I calculated the density, volume per atom, Fermi velocity and density of states near the Fermi level of 10 crystals of two elements with GAM. The program used was VASP 6.6.1. The results are collected in the table.

```json
[
  {"crystal": "NiSi2 (fluorite)", "density (g/cm³)": 5.1, "volume per atom (Å³)": 12.6, "mean Fermi velocity (×10⁵ m/s)": 6.58, "DOS within 0.2 eV of the Fermi level (states/eV per atom)": 0.3},
  {"crystal": "VIr (P4/mmm)", "density (g/cm³)": 14.6, "volume per atom (Å³)": 13.8, "mean Fermi velocity (×10⁵ m/s)": 4.24, "DOS within 0.2 eV of the Fermi level (states/eV per atom)": 1.1},
  {"crystal": "VGa (Cmcm)", "density (g/cm³)": 7.1, "volume per atom (Å³)": 14.2, "mean Fermi velocity (×10⁵ m/s)": 2.60, "DOS within 0.2 eV of the Fermi level (states/eV per atom)": 0.6},
  {"crystal": "PdSi2 (fluorite)", "density (g/cm³)": 5.8, "volume per atom (Å³)": 15.5, "mean Fermi velocity (×10⁵ m/s)": 8.08, "DOS within 0.2 eV of the Fermi level (states/eV per atom)": 0.3},
  {"crystal": "VPt (CsCl type)", "density (g/cm³)": 13.1, "volume per atom (Å³)": 15.6, "mean Fermi velocity (×10⁵ m/s)": 2.71, "DOS within 0.2 eV of the Fermi level (states/eV per atom)": 1.5},
  {"crystal": "PtSi2 (fluorite)", "density (g/cm³)": 8.9, "volume per atom (Å³)": 15.6, "mean Fermi velocity (×10⁵ m/s)": 6.78, "DOS within 0.2 eV of the Fermi level (states/eV per atom)": 0.3},
  {"crystal": "TaPt2 (I4/mmm)", "density (g/cm³)": 19.3, "volume per atom (Å³)": 16.4, "mean Fermi velocity (×10⁵ m/s)": 4.58, "DOS within 0.2 eV of the Fermi level (states/eV per atom)": 0.5},
  {"crystal": "GaP (rock salt)", "density (g/cm³)": 4.9, "volume per atom (Å³)": 17.1, "mean Fermi velocity (×10⁵ m/s)": 7.13, "DOS within 0.2 eV of the Fermi level (states/eV per atom)": 0.6},
  {"crystal": "NbPt (CsCl type)", "density (g/cm³)": 13.9, "volume per atom (Å³)": 17.2, "mean Fermi velocity (×10⁵ m/s)": 3.77, "DOS within 0.2 eV of the Fermi level (states/eV per atom)": 1.6},
  {"crystal": "HfIr (P4/mmm)", "density (g/cm³)": 17.6, "volume per atom (Å³)": 17.5, "mean Fermi velocity (×10⁵ m/s)": 4.71, "DOS within 0.2 eV of the Fermi level (states/eV per atom)": 0.8}
]
```

Among these crystals, the Fermi velocity is highest for PdSi2, with 8.08 ×10⁵ m/s. It is lowest for VGa, with 2.60 ×10⁵ m/s. Crystals with a higher density of states near the Fermi level tend to have a lower Fermi velocity. This is a general trend and not a strict rule. The trend does not hold for VIr and VGa. VIr has a density of states near the Fermi level of 1.1 states/eV per atom, while VGa has 0.6 states/eV per atom. However, VIr has a Fermi velocity of 4.24 ×10⁵ m/s, which is higher than the 2.60 ×10⁵ m/s of VGa.